**Table of mean nearest-neighbour distance and band gap for sheets that contain selenium**

This data set holds 15 sheets that contain selenium with their mean nearest-neighbour distance and band gap, all calculated with LDA using SIESTA.

\begin{tabular}{lrrr}
\hline
crystal & form & mean nearest-neighbour distance (Å) & band gap (eV) \\
\hline
Au2TeSe2 & single layer & 2.67 & 0.000 \\
NbSeS & single layer & 2.50 & 0.000 \\
Ta3TeSeS4 & single layer & 2.48 & 0.000 \\
GaAuSeS & single layer & 2.42 & 0.000 \\
FeBi2Se4 & single layer & 2.74 & 0.000 \\
TaSnSe4 & single layer & 2.60 & 0.000 \\
PtSnSe3S & single layer & 2.49 & 0.714 \\
GaInTeSe & 2 layers & 2.60 & 0.791 \\
PtSe2 & parallel, Se over Se & 2.51 & 0.840 \\
Sn4Se3S5 & single layer & 2.61 & 0.900 \\
As4Se3S3 & single layer & 2.45 & 0.990 \\
GaIn5Te2Se4 & single layer & 2.64 & 1.145 \\
WSeS & 2 layers & 2.44 & 1.289 \\
Ga3In3Te2Se4 & single layer & 2.54 & 1.631 \\
GaIn3SeS3 & single layer & 2.46 & 1.936 \\
\hline
\end{tabular}

TaSnSe4 and Sn4Se3S5 showed that a similar mean nearest-neighbour distance (2.60 Å against 2.61 Å) need not mean a similar band gap: they had 0.000 eV and 0.900 eV. Across these crystals, the mean nearest-neighbour distance and the band gap varied without any clear relation to each other.